Calculated distance to the site's neighbours and change in volume per atom of point defects in crystals that contain copper

The table below lists the distance to the site's neighbours and change in volume per atom of 11 point defects in crystals that contain copper, all calculated with PBEsol in GPAW 26.7.0.

```
crystal       crystal structure                                                              defect  mean distance to neighbours (Å)  change in volume (%)
CuPt                       R-3m                                                              25% Ag                           2.7080                  4.28
ZrCuSi2                  P4/nmm                                                            12.5% Hf                           2.8340                 -0.22
Cu5Ag3O4                     Cm                                                              20% Pb                           2.4321                  7.24
Cu2HgGeS4                 I-42m                                                              25% Cd                           2.5154                  6.48
Al2Cu                     P-3m1  Sn-doped, +2% biaxial strain in the (0001) plane, cell of 27 atoms                           2.8675                  0.37
AlCu                    WC type                                          Co-doped, cell of 36 atoms                           2.6392                 -0.77
Cu4AgRh3                   P3m1                                                              25% Mn                           2.5751                 -1.43
Cu3Pd                      R-3m                       25% Zn, −1% biaxial strain in the (111) plane                           2.5566                 -0.63
CdCu2SnTe2S2               Fmm2                                                              20% Ga                           2.5092                 -0.33
Ga2Cu                    P4/mmm                                                            12.5% Si                           2.6343                 -0.76
TiAl4Cu                  I4/mmm                                                            6.25% Ge                           2.6546                 -0.73
```

Of all crystals in the table, Sn-doped Al2Cu has the largest distance to the site's neighbours (2.8675 Å) and Cu5Ag3O4 with 20% Pb the smallest distance to the site's neighbours (2.4321 Å). There is no clear pattern linking the change in volume per atom to the distance to the site's neighbours in this table. Averaged over the 3 crystals that contain aluminium, the distance to the site's neighbours is 2.7204 Å. For the rest it is 2.5956 Å. For Cu2HgGeS4 with 25% Cd and CdCu2SnTe2S2 with 20% Ga the distance to the site's neighbours is nearly the same (2.5154 Å vs. 2.5092 Å), but the change in volume per atom differs noticeably (6.48 % vs. -0.33 %).